The longitudinal speed of sound and heat capacity at 300 K of crystals of space group P2_1/c

This table gives 12 crystals of space group P2_1/c and their longitudinal speed of sound and heat capacity at 300 K. All values come from PBEsol calculations run in VASP 6.6.1.

```
crystal,longitudinal speed of sound (km/s),isobaric heat capacity at 300 K (J/(K·mol of atoms))
HfSe2,3.54,24.00
HfS2,4.41,22.62
PdPtAs4,5.11,23.51
CdP4,5.18,21.76
HfO2,5.76,18.90
OsAsS,5.92,21.88
RuAsS,6.68,21.80
OsP4,7.02,20.21
ZrO2,7.16,18.97
FeAsS,7.22,21.26
RuP4,7.92,20.27
TiO2,8.51,18.11
```

The lowest longitudinal speed of sound is found for HfSe2, with 3.54 km/s. The highest is found for TiO2, with 8.51 km/s. The table shows a tendency. The higher the longitudinal speed of sound, the lower the heat capacity at 300 K, in most cases. The tendency does not hold for FeAsS and HfO2. The longitudinal speed of sound of FeAsS is higher: 7.22 km/s against 5.76 km/s. But its heat capacity at 300 K is higher: 21.26 J/(K·mol of atoms) against 18.90 J/(K·mol of atoms). The table holds 3 crystals that contain hafnium. The mean longitudinal speed of sound is 4.57 km/s for these and 6.75 km/s for the rest. Only one element changes in the series TiO2 8.51 km/s, ZrO2 7.16 km/s, HfO2 5.76 km/s. Each step down the group lowers the longitudinal speed of sound.